## Films with (110) faces: electron affinity and band gap

We calculated electron affinity and band gap for 15 films with (110) faces. The runs used revPBE in GPAW 26.7.0. Results are in the table. The crystal structures were relaxed beforehand with PBEsol.

| crystal | crystal structure | film | electron affinity (eV) | band gap (eV) |
|---|---|---|---|---|
| WSnTe2S2(110) | Imm2 | 5.4 Å | 4.46 | 0.54 |
| ZnSe(110) | – | 8 Å, Se at the surface | 3.54 | 2.05 |
| GaP(110) | zinc blende | 5.8 Å | 4.84 | 0.43 |
| Cd2Ge2BiAs3(110) | – | 8 Å, Bi at the surface | 3.92 | 0.37 |
| ScInN2(110) | P4/mmm | 9.1 Å | 3.57 | 0.15 |
| CaYAsS(110) | P4/mmm | 5.7 Å | 3.29 | 0.75 |
| CdGeAs2(110) | – | 8 Å, As at the surface | 4.25 | 0.61 |
| AlN(110) | zinc blende | 10.8 Å | 2.79 | 2.66 |
| Zn2TeSe(110) | – | 8 Å, Te at the surface | 3.13 | 1.81 |
| NaCl(110) | rock salt | 15.8 Å | 1.60 | 4.55 |
| AgGaS2(110) | I-42d | 8.0 Å | 4.00 | 1.84 |
| ZrO2(110) | I4_1/amd | 4.2 Å | 2.58 | 2.56 |
| CsCl(110) | CsCl type | 14.4 Å | 0.88 | 4.43 |
| NiS2(110) | Pa-3 | 3.9 Å | 5.17 | 0.17 |
| Zn2SeO(110) | – | 8 Å, O at the surface | 4.64 | 0.64 |

The band gap of NaCl(110) is the largest in the set (4.55 eV). The band gap of ScInN2(110) is the smallest (0.15 eV). Crystals with a larger electron affinity mostly have a smaller band gap. An exception: Zn2SeO(110) has a larger electron affinity than ScInN2(110) (4.64 eV, 3.57 eV), but a larger band gap (0.64 eV, 0.15 eV). A similar electron affinity does not mean a similar band gap. ZnSe(110) and ScInN2(110) show 3.54 eV and 3.57 eV, but 2.05 eV and 0.15 eV.